Here we have 11 sheets that contain antimony, and the table gives their mean nearest-neighbour distance and band gap as we calculate them with r2SCAN in VASP.

| crystal | mean nearest-neighbour distance (Å) | band gap (eV) |
|---|---|---|
| Ge3Bi3SbAs2Se12 | 2.6772 | 0.3 |
| InSnSbTe4 | 3.0278 | 0.4 |
| GeSb2Te2Se2 | 2.8600 | 0.8 |
| SbAsTeSe2 | 2.8102 | 0.8 |
| ScSbTeSe2 | 2.8170 | 0.9 |
| ScBiSb2Te6 | 2.9632 | 1.1 |
| ScBiSb2Se6 | 2.7329 | 1.1 |
| GaIn2Sb3S9 | 2.5503 | 1.2 |
| ScBiSb2S6 | 2.5683 | 1.4 |
| SbAsI3Br3 | 2.5953 | 3.0 |
| SbAsI3Cl3 | 2.4931 | 3.2 |

If we scan the band gap column, SbAsI3Cl3 comes out on top and Ge3Bi3SbAs2Se12 ends up at the bottom. The table shows a clear tendency. Crystals whose band gap is larger mostly have a mean nearest-neighbour distance that is smaller. ScBiSb2Te6 breaks this: its band gap is 1.1 eV against 0.3 eV for Ge3Bi3SbAs2Se12, so it has the larger band gap, yet its mean nearest-neighbour distance of 2.9632 Å is larger than the 2.6772 Å of Ge3Bi3SbAs2Se12. We get a mean band gap of 0.8 eV for the 5 crystals that contain selenium and 1.7 eV for all the others.